For this exercise, 6 crystals of space group Immm that contain copper were calculated with PET-OMAD-S in UPET 0.3.1, and the table gives their volume per atom, minimum optical phonon frequency and Young's modulus.

| crystal | volume per atom (Å³) | min. optical phonon at Γ (cm⁻¹) | Young's modulus (GPa) |
|---|---|---|---|
| ScAl6Cu6 | 13.7 | 87.10 | 163.1 |
| Sr2CuO3 | 14.2 | 117.30 | 144.8 |
| Ca2CuO3 | 12.2 | 162.50 | 169.1 |
| Cu2Pt | 12.6 | 128.86 | 134.7 |
| NiCu2 | 10.9 | 156.00 | 163.7 |
| CuAu3Sn2 | 18.8 | 20.25 | 69.9 |

The Young's modulus ranges from 69.9 GPa for CuAu3Sn2 up to 169.1 GPa for Ca2CuO3. Here the volume per atom and the Young's modulus tend to move in opposite directions. A case that runs against it is ScAl6Cu6, whose volume per atom of 13.7 Å³ exceeds the 12.6 Å³ of Cu2Pt, while its Young's modulus of 163.1 GPa is higher than the value for Cu2Pt, 134.7 GPa.